### Formation energy and mean nearest-neighbour distance, calculated for crystals of space group P6_3/mmc

For 7 crystals of space group P6_3/mmc, formation energy and mean nearest-neighbour distance were calculated with LDA in Quantum ESPRESSO, and the table gives the results.

```
crystal  formation energy (eV/atom)  mean nearest-neighbour distance (Å)
BAs                           0.448                               1.9349
LaMg2                         0.012                               3.1909
ScMn2                        -0.200                               2.4985
HfMn2                        -0.308                               2.5059
KAuTe                        -0.612                               2.9716
Zr2AlC                       -0.713                               2.4509
NbSe2                        -0.904                               2.5701
```

The largest mean nearest-neighbour distance is that of LaMg2, at 3.1909 Å, and the smallest is that of BAs, at 1.9349 Å. In these data, mean nearest-neighbour distance does not follow formation energy in any clear way.